**Computed electron affinity and band gap for a set of films that contain oxygen**

This section turns to 10 films that contain oxygen, whose electron affinity and band gap were computed with r2SCAN+D4 as implemented in the unnamed code and are listed in the table that follows.

```
crystal          crystal structure    film  electron affinity (eV)  band gap (eV)
Ga2O3(11-20)                   R-3   5.1 Å                    4.67          2.858
Al2Ga2SiO8(001)               C2/m   7.5 Å                    4.61          2.252
In2O3(0001)                   R-3c   9.7 Å                    4.57          1.967
KAg2AsO4(100)                I-42m  11.8 Å                    4.49          0.980
SiO2(101)                 P4_12_12   8.2 Å                    2.73          6.284
Th2CeO6(001)                  Immm  11.7 Å                    2.66          2.002
Li3Al2GaO6(010)               C2/m   4.3 Å                    2.57          3.074
Sr3SiO(001)                   Pnma   3.5 Å                    2.24          0.262
Sr3Al2O6(101)               I4/mmm   3.7 Å                    1.83          3.230
Ba2Cu2O3(100)                 C2/m  12.9 Å                    1.36          2.103
```

For the crystals considered here, knowing the electron affinity says little about the band gap, as no consistent relation between them can be seen.